Using SevenNet at the SevenNet-l3i5 level, we computed the density and mean nearest-neighbour distance of 11 crystals that contain tungsten. The table collects these results. The mean atomic mass in the table is not a result of the calculations. It follows from the formula alone.

\begin{tabular}{lrrr}
\hline
crystal & density (g/cm³) & mean atomic mass (u) & mean nearest-neighbour distance (Å) \\
\hline
HfTiW2Mo2 (Imm2) & 12.18 & 131.0 & 2.799 \\
HfWN2 (P4/mmm) & 14.54 & 97.6 & 2.226 \\
W3MoO12 (I4mm) & 6.01 & 52.5 & 1.867 \\
WSnO5 (Cc) & 7.20 & 54.6 & 1.915 \\
Nb2WCN2 (I4mm) & 10.38 & 68.3 & 2.151 \\
WMo2C3 (P-6m2) & 10.83 & 68.6 & 2.198 \\
CrWN2 (P-3m1) & 11.92 & 66.0 & 2.097 \\
Hf2TiWO8 (Pm) & 8.17 & 59.7 & 2.040 \\
WP (Pnma) & 12.11 & 107.4 & 2.486 \\
WMoSi2Ge2 (P4mm) & 9.18 & 80.2 & 2.666 \\
HfW2 (cubic Laves) & 16.36 & 182.1 & 2.852 \\
\hline
\end{tabular}

Of the crystals in the table, HfW2 has the largest mean nearest-neighbour distance, 2.852 Å, and W3MoO12 has the smallest, 1.867 Å. Crystals with a higher mean atomic mass mostly have a larger mean nearest-neighbour distance as well, although this is a tendency rather than a strict rule. The tendency does not hold for HfWN2 and WMoSi2Ge2. The mean atomic mass of HfWN2 is higher, 97.6 u against 80.2 u, but its mean nearest-neighbour distance, 2.226 Å, is smaller than that of WMoSi2Ge2, 2.666 Å.